Calculations with r2SCAN+D3(BJ) in VASP supplied the minimum direct gap, electron affinity and ionisation energy for the 7 films that contain tellurium listed here. The crystal structures used here had previously been relaxed with PBEsol.

```
crystal            crystal structure                    film  minimum direct gap (eV)  electron affinity (eV)  ionisation energy (eV)
Na2Li2TeSe(11-20)                R3m                   7.1 Å                    2.764                    2.04                     4.8
Zn2TeS(11-20)                   P3m1                   4.0 Å                    3.429                    2.67                     6.1
Zn5TeSe2S2(100)                 Imm2                   4.0 Å                    2.302                    3.07                     5.4
BiSbTeO2(101)                      –  8 Å, Sb at the surface                    1.432                    3.75                     5.0
Sb4Te3Se3(010)                  C2/m                   8.3 Å                    0.922                    4.11                     4.9
Hg2TeSe(110)                  Pmc2_1                   7.7 Å                    0.873                    4.38                     5.2
BiAsTeO2(101)                      –  8 Å, As at the surface                    1.051                    4.59                     5.5
```

The highest ionisation energy in the table belongs to Zn2TeS(11-20) (6.1 eV), the lowest to Na2Li2TeSe(11-20) (4.8 eV). The ionisation energy does not appear to follow the minimum direct gap in any recognisable way here. Averaged over the 4 crystals that contain selenium, the ionisation energy is 5.1 eV. For the remainder, the average is 5.5 eV.